**Calculated band gaps of crystals that contain potassium**

For this entry we calculated the band gaps of 12 crystals that contain potassium, using PBEsol as implemented in FLEUR. We did not relax the structures again here. They come from an earlier relaxation with LDA. We list the mean atomic mass for reference only, since it comes from the formula and not from the calculations.

| crystal | structure | band gap (eV) | mean atomic mass (u) |
|---|---|---|---|
| K2TaNbO6 | R3m | 2.2 | 44.8 |
| KZn2Al2 | I4/mmm | 0.0 | 44.8 |
| K2Ga3 | I4/mmm | 0.3 | 57.5 |
| KTlTeCl6 | R-3m | 2.2 | 64.9 |
| KLaSn2O6 | P4/mmm | 1.8 | 51.1 |
| KLaO2 | R-3m | 3.7 | 52.5 |
| KLaTi2O6 | P4/mmm | 1.9 | 37.0 |
| K2SnAs2S6 | P-3 | 1.3 | 49.0 |
| K2BrCl | R-3m | 4.7 | 48.4 |
| RbKIBr | R3m | 3.9 | 82.8 |
| KTlTeCl6 | F-43m | 2.2 | 64.9 |
| KNaGa3 | I4/mmm | 0.0 | 54.3 |

Knowing the mean atomic mass of a crystal here does not tell you much about its band gap. Not every crystal listed here need exist outside the calculation. Calculations of this kind do not show whether they can all be made, and some exist only on paper.